Please find below the Debye temperature and maximum zone-centre phonon frequency without LO shift of 20 crystals of space group Cm, which I calculated with PET-OMAD-S in UPET 0.3.1.

```
crystal      elastic Debye temperature (K)  max. phonon at Γ, no LO shift (cm⁻¹)
In2IBr                                 132                                   112
Ga2InBi2As                             177                                   230
Be3Cd5Te8                              196                                   451
Mg4IBr7                                231                                   290
TiSn3Se4S4                             246                                   321
Al5InSb5As                             262                                   338
Ga7Sb4As3                              265                                   244
Ge11Sn3                                267                                   266
Si3GeSn2                               288                                   453
AlGa6Sb2As5                            293                                   346
In5AsP2N2                              294                                   524
Si3Ge5Sn2                              306                                   442
PdWSi                                  327                                   416
TaWMo3                                 343                                   236
Si5Ge5PbC                              359                                   765
TaReWP3                                412                                   433
AlGaIn4N6                              450                                   648
B4Sb2AsP                               545                                   732
InB7As3P5                              635                                   774
YScB4N6                                796                                  1067
```

There is a general tendency for the Debye temperature to be higher where the maximum zone-centre phonon frequency without LO shift is higher. An exception can be seen in Be3Cd5Te8, whose maximum zone-centre phonon frequency without LO shift (451 cm⁻¹) is higher than that of TaWMo3 (236 cm⁻¹), while its Debye temperature (196 K) is lower than that of TaWMo3 (343 K). The highest maximum zone-centre phonon frequency without LO shift belongs to YScB4N6 (1067 cm⁻¹), and the lowest maximum zone-centre phonon frequency without LO shift to In2IBr (112 cm⁻¹). The 3 crystals that contain boron have a mean maximum zone-centre phonon frequency without LO shift of 858 cm⁻¹, the others one of 383 cm⁻¹. Although the maximum zone-centre phonon frequency without LO shift of Si5Ge5PbC and that of InB7As3P5 are almost equal, at 765 cm⁻¹ and 774 cm⁻¹, their Debye temperature differs clearly: 359 K against 635 K.